Table of density and volume per atom for crystals that contain tellurium

Each row holds one of 11 crystals that contain tellurium. The columns give density and volume per atom. The values come from calculations with LDA in SIESTA. Volumes from LDA tend to be slightly too small. The resulting densities are slightly too high. A calculated crystal need not be one that can be made. Several of these exist only on paper.

\begin{tabular}{lrrr}
\hline
crystal & structure & density (g/cm³) & volume per atom (Å³) \\
\hline
Nb2W2TeSe7 & Cm & 8.179 & 20.875 \\
W2TeSe3 & Pmc2\_1 & 9.678 & 20.938 \\
Ge4TeSeS2 & C2/m & 5.473 & 21.284 \\
Zn5CdTe3S3 & P3m1 & 5.269 & 24.116 \\
AlAuTeS & R3m & 6.506 & 24.477 \\
Sc2GeTe2Se2 & I-4m2 & 5.471 & 24.963 \\
Zn2AlAgTe4 & I-42m & 5.628 & 28.622 \\
GaInTeSe & R3m & 5.635 & 28.816 \\
Sn5Te3Se2 & R-3m & 6.508 & 28.944 \\
Zn2Cd4Te5S & P1 & 5.867 & 29.495 \\
HgTe & P6\_422 & 8.979 & 30.349 \\
\hline
\end{tabular}

At 9.678 g/cm³, W2TeSe3 has the highest density in the table. At the other end stands Zn5CdTe3S3, with 5.269 g/cm³. The density does not follow the volume per atom in any clear way here. A crystal's density depends only on its mean atomic mass and its volume per atom. The first is divided by the second. Using u and Å³, a factor of 1.6605 yields g/cm³. For W2TeSe3 the volume per atom is 20.938 Å³, close to the 21.284 Å³ of Ge4TeSeS2. The density of W2TeSe3, 9.678 g/cm³, differs clearly from the 5.473 g/cm³ of Ge4TeSeS2.